Calculations with r2SCAN in the unnamed code give the elastic constant C44, Young's modulus and minimum direct gap for the 11 crystals of space group Fm-3m in the table below. Note the difference in origin: the mean atomic mass follows from the formula, while the other values were calculated.

```
crystal,C44 (GPa),mean atomic mass (u),Young's modulus (GPa),minimum direct gap (eV)
K2TaVO6,120.72,41,311.51,1.0
Ca2LiReO6,70.71,37,158.82,2.1
Sr2LiReO6,74.51,46,151.83,2.2
K2SeBr6,9.82,71,19.86,2.3
Rb2SeBr6,9.51,81,19.25,2.3
Cs2SeBr6,8.32,92,17.04,2.4
Cs2ScInBr6,3.17,91,17.45,2.4
K2AlAgCl6,9.96,43,32.88,2.9
Cs2SnCl6,7.89,66,16.45,3.2
Sr2ZrPbO6,65.28,57,199.71,3.3
Ca2MgTeO6,88.33,33,228.07,3.8
```

- The elastic constant C44 ranges from 3.17 GPa for Cs2ScInBr6 up to 120.72 GPa for K2TaVO6.
- If we compare two crystals, the one with the higher Young's modulus will in most cases also have the higher elastic constant C44.
- Sr2ZrPbO6 and Sr2LiReO6 go against this. Although Sr2ZrPbO6 has the higher Young's modulus of the two (199.71 GPa and 151.83 GPa), its elastic constant C44 of 65.28 GPa is lower than the 74.51 GPa of Sr2LiReO6.
- A clear trend appears in K2SeBr6 9.82 GPa, Rb2SeBr6 9.51 GPa, Cs2SeBr6 8.32 GPa: as one element moves down its group, the elastic constant C44 goes down at each step.
- Splitting the table in two, we find a mean elastic constant C44 of 83.91 GPa for the 5 crystals that contain oxygen and of 8.11 GPa for the rest.